Computed mean nearest-neighbour distance, effective hole mass and shear modulus of crystals of space group Cm that contain phosphorus

We calculated the mean nearest-neighbour distance, effective hole mass and shear modulus of 13 crystals of space group Cm that contain phosphorus with PBE in VASP. The table reports the results. Unlike the other columns, the mean atomic mass requires no calculation beyond the formula.

\begin{tabular}{lrrrr}
\hline
crystal & mean nearest-neighbour distance (Å) & mean atomic mass (u) & hole mass (mₑ) & shear modulus (GPa) \\
\hline
Al6Sb3As2P & 2.50 & 59.00 & 0.20 & 33.86 \\
Al4Sb2AsP & 2.50 & 57.17 & 0.22 & 34.90 \\
Al6SbAs4P & 2.46 & 51.19 & 0.24 & 38.53 \\
Al3GaSbAs2P & 2.47 & 56.66 & 0.18 & 37.98 \\
Al2GaIn2P5 & 2.42 & 50.82 & 0.25 & 40.40 \\
AlIn2As2P & 2.49 & 72.91 & 0.09 & 31.72 \\
Al4AsP3 & 2.39 & 34.47 & 0.32 & 45.22 \\
Al6AsPN4 & 1.99 & 26.98 & 0.98 & 75.94 \\
Al3Ga2InP6 & 2.39 & 43.42 & 0.27 & 45.16 \\
Al2InAsP2 & 2.44 & 50.94 & 0.25 & 39.03 \\
InP2N3 & 1.76 & 36.46 & 0.64 & 38.16 \\
Al4SbAsP2 & 2.44 & 45.82 & 0.25 & 39.54 \\
Al3As2P & 2.42 & 43.63 & 0.27 & 42.14 \\
\hline
\end{tabular}

Among these crystals, Al6AsPN4 reaches the highest shear modulus. The crystal with the lowest shear modulus is AlIn2As2P. As a rule, a higher shear modulus goes with a lower mean atomic mass, though the rule need not hold for every pair. Compare Al2GaIn2P5 with InP2N3. The shear modulus is 40.40 GPa for Al2GaIn2P5 and 38.16 GPa for InP2N3. The mean atomic mass, however, is 50.82 u for Al2GaIn2P5 and 36.46 u for InP2N3, so it is higher for Al2GaIn2P5. With a shear modulus of 37.98 GPa, Al3GaSbAs2P is close to InP2N3 at 38.16 GPa. Its mean atomic mass of 56.66 u, however, lies well apart from the 36.46 u of InP2N3.